This table gives the formation energy, minimum direct gap and volume per atom of 11 crystals of space group Pm, as obtained from PBEsol calculations carried out in VASP 6.6.1.

| crystal | formation energy (eV/atom) | minimum direct gap (eV) | volume per atom (Å³) |
|---|---|---|---|
| LaBrCl2 | −2.397 | 3.656 | 27.12 |
| BaSnC2S2N2Cl2 | −0.657 | 2.733 | 21.31 |
| TiCdH2O4 | −1.880 | 2.602 | 9.44 |
| CsNaH2O2 | −1.301 | 2.594 | 17.97 |
| Cs2Y2S3O | −2.069 | 1.871 | 25.94 |
| NaCuH2O2 | −0.948 | 1.262 | 9.42 |
| Al5InSb6 | −0.099 | 1.055 | 30.13 |
| MgCd3Sn2O8 | −1.632 | 0.926 | 12.26 |
| Si7PbC8 | 0.042 | 0.923 | 11.17 |
| Cd3HgTe4 | −0.310 | 0.240 | 34.34 |
| ZnGa2SnN4 | −0.308 | 0.234 | 12.39 |

Looking down the table, one sees that the minimum direct gap mostly runs opposite to the formation energy: crystals with a higher formation energy usually have a smaller minimum direct gap. BaSnC2S2N2Cl2 is an exception to this trend: its formation energy is higher than that of Cs2Y2S3O (−0.657 eV/atom against −2.069 eV/atom), yet its minimum direct gap is larger (2.733 eV against 1.871 eV). At the two ends of the range in minimum direct gap are LaBrCl2, with 3.656 eV, and ZnGa2SnN4, with 0.234 eV.